The table lists the band gap and effective hole mass of 9 crystals that contain phosphorus, calculated at the LDA level with GPAW 26.7.0. The crystal structures were relaxed beforehand with PBE+D3(BJ).

```
crystal          band gap (eV)  hole mass (mₑ)
Pd3P2S8 (P-3m1)          1.341            1.20
AgPH2O2 (C2/m)           1.897            1.16
LuNbP2I2 (Pm)            0.977            0.89
YPbPI2 (P-6m2)           0.646            0.74
As4P3Br3 (Cm)            0.315            0.70
AgSbP2Se6 (C2)           0.776            0.62
B2PN (Pmm2)              0.363            0.52
SnPbP2 (R3m)             0.348            0.38
B2PN (P-6m2)             0.334            0.10
```

Crystals with a larger band gap tend to have a larger effective hole mass. One departure from the trend concerns B2PN (Pmm2) and As4P3Br3: the band gap of B2PN (Pmm2) is larger (0.363 eV versus 0.315 eV), yet its effective hole mass (0.52 mₑ) is smaller than that of As4P3Br3 (0.70 mₑ). The largest band gap in the table, 1.897 eV, belongs to AgPH2O2, and the smallest, 0.315 eV, to As4P3Br3.